### Calculated formation energy and band gap of crystals that contain bromine

We calculated the formation energy and band gap of 14 crystals that contain bromine with PBE, using Quantum ESPRESSO 7.5, and the results are listed below. The mean atomic mass does not come out of the calculations but follows from the chemical formula. Band gaps calculated with PBE are usually smaller than measured ones.

```
crystal,formation energy (eV/atom),band gap (eV),mean atomic mass (u)
Rb2SrCaBr6 (P2_1/c),-2.08,4.50,77.8
SrBr2 (Pnma),-2.25,4.42,82.5
Rb2SrPbBr6 (P2_1/c),-1.75,2.66,94.5
Cs2TeBr6 (Fm-3m),-1.21,2.16,97.0
ScAlBr5Cl (P1),-1.46,2.10,63.4
MgCd2Br6 (P-3m1),-0.95,1.99,80.9
CsPbBr3 (I4/mcm),-1.41,1.95,116.0
CdSbS2Br (C2/m),-0.55,1.54,75.6
InCd2SbS4Br2 (Cm),-0.58,1.32,74.9
Hf2AsBrO2 (P2_1),-2.13,1.22,90.6
Cs2Au2Br5F (Fmm2),-1.13,1.02,107.8
CuAgBr2 (P3m1),-0.35,0.37,82.8
PdPBr (P2_12_12_1),-0.18,0.15,72.4
NbBrN (Cmmm),-0.59,0.00,62.3
```

If you compare pairs of crystals, the one with the higher formation energy mostly has the smaller band gap. The tendency does not hold for Cs2TeBr6 and Hf2AsBrO2. The formation energy of Cs2TeBr6 is -1.21 eV/atom and that of Hf2AsBrO2 is -2.13 eV/atom, but the band gap of Cs2TeBr6 (2.16 eV) is larger than that of Hf2AsBrO2 (1.22 eV). Among these crystals, PdPBr has the highest formation energy (-0.18 eV/atom) and SrBr2 the lowest (-2.25 eV/atom). The 3 crystals that contain strontium have a mean formation energy of -2.03 eV/atom. For the others the mean is -0.96 eV/atom.